## Volume per atom, minimum optical phonon frequency and maximum zone-centre phonon frequency without LO shift calculated for crystals that contain sulfur

Using CP2K 2026.2, we computed the volume per atom, minimum optical phonon frequency and maximum zone-centre phonon frequency without LO shift of 9 crystals that contain sulfur at the optB88-vdW level. The results are listed in the table. The column for the mean atomic mass contains values derived from the chemical formulae, not from the calculations.

```
crystal,structure,volume per atom (Å³),mean atomic mass (u),min. optical phonon at Γ (cm⁻¹),"max. phonon at Γ, no LO shift (cm⁻¹)"
Cd4Te3S,Pm-3m,27.375,108.1,-79.42,135
Sn4PbS5,I4/mmm,26.280,84.2,-75.40,213
TaSnS4,P-6m2,21.330,71.3,-57.31,381
SnS2,Pa-3,22.371,60.9,-55.61,283
La2CdS4,spinel,29.362,74.1,21.92,295
SnS2,R-3m,23.691,60.9,26.20,332
Cu2ZnSnS4,I-42m,20.763,54.9,53.56,315
Li3NbS4,P-43m,26.880,30.2,96.38,482
WTeS,P3m1,22.431,114.5,104.63,330
```

- The maximum zone-centre phonon frequency without LO shift ranges from 135 cm⁻¹ for Cd4Te3S to 482 cm⁻¹ for Li3NbS4.
- In general, the minimum optical phonon frequency increases with the maximum zone-centre phonon frequency without LO shift, so that a higher maximum zone-centre phonon frequency without LO shift mostly goes along with a higher minimum optical phonon frequency.
- For TaSnS4 and Cu2ZnSnS4 the trend is reversed: TaSnS4 has the higher maximum zone-centre phonon frequency without LO shift of the two (381 cm⁻¹ against 315 cm⁻¹), while its minimum optical phonon frequency is lower (−57.31 cm⁻¹ against 53.56 cm⁻¹).
- A comparison of SnS2 (R-3m) and WTeS reveals a clear difference in minimum optical phonon frequency (26.20 cm⁻¹ and 104.63 cm⁻¹) despite nearly equal values of the maximum zone-centre phonon frequency without LO shift (332 cm⁻¹ and 330 cm⁻¹).

As is customary, the table gives imaginary phonon frequencies with a negative sign, and each of them signals that the structure in this form is unstable.